### Results for crystals of space group Imm2: density, mean nearest-neighbour distance and band gap

Listed below are 8 crystals of space group Imm2 with their density, mean nearest-neighbour distance and band gap, as obtained from LAK calculations in VASP.

```
crystal     density (g/cm³)  mean nearest-neighbour distance (Å)  band gap (eV)
Al3WN2                7.083                                 1.96          0.000
Ga2InN3               6.245                                 2.00          1.238
Hf2Ta2NbC5           12.181                                 2.26          0.000
Zr2NbCN2              7.144                                 2.26          0.000
Si2Ge                 3.326                                 2.38          1.159
SiGe5                 4.604                                 2.46          0.794
Mg3Te2Se              3.551                                 2.67          2.942
TaNbSb2               9.763                                 2.83          0.000
```

When the table is divided into the 3 crystals that contain niobium and the rest, mean values of the band gap of 0.000 eV and 1.227 eV are found. The density and the band gap largely run in opposite directions: the larger the band gap, the lower the density in most cases. Against this tendency, the density of Ga2InN3 (6.245 g/cm³) is higher than that of Si2Ge (3.326 g/cm³), even though the band gap of Ga2InN3 (1.238 eV) is larger than that of Si2Ge (1.159 eV).